The following minimum direct gap and static permittivity of 16 crystals of space group C2/m were calculated with VASP at the PBEsol level.

```
crystal     minimum direct gap (eV)  static relative permittivity
K2BrCl                         4.53                           5.4
Na2AlGaO4                      4.03                           9.5
VInO4                          3.02                           9.9
Y2C3N6                         2.55                          11.1
Ca2Nb2O7                       4.13                          11.2
TaAlO4                         4.43                          11.3
ScAlCu2O4                      2.05                          12.0
La2YCu3O6                      2.49                          12.1
Na3GaO3                        2.51                          12.4
Si2GeSnO8                      2.53                          13.2
ZnPb2O3                        1.90                          13.9
ScAl5N6                        3.14                          23.6
TiGe3O8                        1.90                          24.9
ScAl2In3N6                     2.22                          35.5
Sc2AlInN4                      1.78                          42.2
Ba2TaBiO6                      2.44                          70.0
```

- A higher static permittivity generally goes with a smaller minimum direct gap across these crystals.
- The tendency does not hold for ScAl5N6 and ScAlCu2O4. With a higher static permittivity (23.6 against 12.0), ScAl5N6 still has a larger minimum direct gap (3.14 eV against 2.05 eV).
- The static permittivity barely separates Y2C3N6 (11.1) from Ca2Nb2O7 (11.2). The minimum direct gap does: 2.55 eV against 4.13 eV.

These results do not tell whether each crystal can be prepared, and some of the structures exist only on paper.